Here are 9 point defects in crystals that contain gallium with their outward shift of the neighbours and maximum shift of a host atom. These values come from MACE-MPA-0 calculations run in MACE.

| crystal | crystal structure | defect | mean outward shift of neighbours (Å) | max. shift of a host atom (Å) |
|---|---|---|---|---|
| BaGa4Se7 | Pc | Se vacancy (site 4 of 7), cell of 23 atoms | -0.2 | 0.89 |
| AlGaInN3 | P3m1 | Al vacancy (site 1 of 2), cell of 35 atoms | 0.5 | 0.55 |
| GaSe | – | Se-on-Ga antisite, sheet, cell of 36 atoms | 0.3 | 0.37 |
| GaInP2 | R-3m | Ga-on-P antisite, cell of 28 atoms | 0.2 | 0.29 |
| AlGa2As3 | Cmc2_1 | Ga vacancy, cell of 35 atoms | -0.2 | 0.22 |
| AlGa7Sb2P6 | Pm | Ga-on-Sb antisite (next to 2 Al and 2 Ga), cell of 32 atoms | -0.2 | 0.18 |
| Sc2GaN3 | P3m1 | Ga-on-Sc antisite (site 2 of 4), cell of 36 atoms | -0.1 | 0.10 |
| Al4GaAs5 | Imm2 | As-on-Al antisite (site 2 of 2), cell of 30 atoms | 0.1 | 0.07 |
| Ga3As2P | P3m1 | P-on-Ga antisite (site 3 of 6), cell of 36 atoms | 0.0 | 0.07 |

Sorting by maximum shift of a host atom doesn't put the outward shift of the neighbours values in any recognisable order for this table. Among the 3 crystals that contain arsenic, the mean maximum shift of a host atom is 0.12 Å. The remaining crystals give 0.40 Å.